## Crystals that contain selenium: volume per atom and longitudinal speed of sound

Listed below are 18 crystals that contain selenium with their volume per atom and longitudinal speed of sound, as obtained from PET-OMAD-S calculations in UPET.

```
crystal,structure,volume per atom (Å³),longitudinal speed of sound (km/s)
MgHgTeSe,R3m,30.492,3.05
Te5Se,P1,30.170,2.56
AlIn3Hg2Se8,C2,27.653,2.92
ZnCd2Se3,P3m1,26.168,3.74
NbAg3Se4,Imm2,25.610,2.33
Cd5HgSeS5,P3m1,25.386,3.80
Sb3Se8,R-3,25.310,3.20
Zn5CdTe2Se3S,Cm,24.549,4.03
Ge4SnTe2Se3,R3m,24.479,3.42
Na3PSe4,I-43m,23.630,3.03
Ca4Se3O,Pm-3m,22.835,5.34
ZnSe,zinc blende,22.375,4.31
Ge4SnSe4S,C2/m,21.902,4.15
BeCd2SeS2,Imm2,21.787,4.50
Be4Te3Se,P-4m2,20.759,4.88
Mg3ZnSe4,R-3m,19.754,4.94
Ge2SeS3,R-3m,19.509,4.78
RuSe2,Pa-3,17.235,5.79
```

Crystals with a larger volume per atom tend to have a lower longitudinal speed of sound. Against the trend, MgHgTeSe, although its volume per atom (30.492 Å³) is larger than that of NbAg3Se4 (25.610 Å³), has a longitudinal speed of sound of 3.05 km/s, which is higher than the 2.33 km/s of NbAg3Se4.

Volume per atom: 26.168 Å³ (ZnCd2Se3) against 23.630 Å³ (Na3PSe4). Longitudinal speed of sound: 3.74 km/s (ZnCd2Se3) against 3.03 km/s (Na3PSe4). Here too the volume per atom of ZnCd2Se3 is larger and its longitudinal speed of sound is higher, contrary to the tendency. The 3 crystals that contain mercury have a mean volume per atom of 27.844 Å³, the remaining ones a mean of 23.071 Å³. Of all entries, MgHgTeSe has the largest volume per atom, 30.492 Å³, and RuSe2 the smallest volume per atom, 17.235 Å³. NbAg3Se4 and Cd5HgSeS5 have nearly the same volume per atom (25.610 Å³ and 25.386 Å³), but their longitudinal speed of sound differs clearly: 2.33 km/s and 3.80 km/s.